### Crystals that contain silicon: calculated density of states near the Fermi level and net spin moment per atom

The following table gives calculated values for the density of states near the Fermi level and net spin moment per atom of 6 crystals that contain silicon. The calculations were carried out in Elk 10.4.9 with PBE. Before these calculations were made, the structures were relaxed with PBEsol. Unlike the other columns, the mean atomic mass does not come from the calculations but from the formula of each crystal.

<table>
<tr><th>crystal</th><th>structure</th><th>DOS within 0.2 eV of the Fermi level (states/eV per atom)</th><th>net moment per atom (μB)</th><th>mean atomic mass (u)</th></tr>
<tr><td>TiSi2</td><td>fluorite</td><td>1.11</td><td>0.00</td><td>34.68</td></tr>
<tr><td>CoSi</td><td>CsCl type</td><td>0.87</td><td>0.26</td><td>43.51</td></tr>
<tr><td>VNiSi</td><td>half-Heusler</td><td>1.31</td><td>0.29</td><td>45.91</td></tr>
<tr><td>Mn2NiSi</td><td>F-43m</td><td>0.93</td><td>0.92</td><td>49.16</td></tr>
<tr><td>MnNi2Si</td><td>Heusler</td><td>0.69</td><td>0.94</td><td>50.10</td></tr>
<tr><td>MnCo2Si</td><td>Heusler</td><td>0.30</td><td>1.25</td><td>50.22</td></tr>
</table>

If we sort the crystals by mean atomic mass, we obtain exactly the same order as when we sort them by net spin moment per atom, without exception.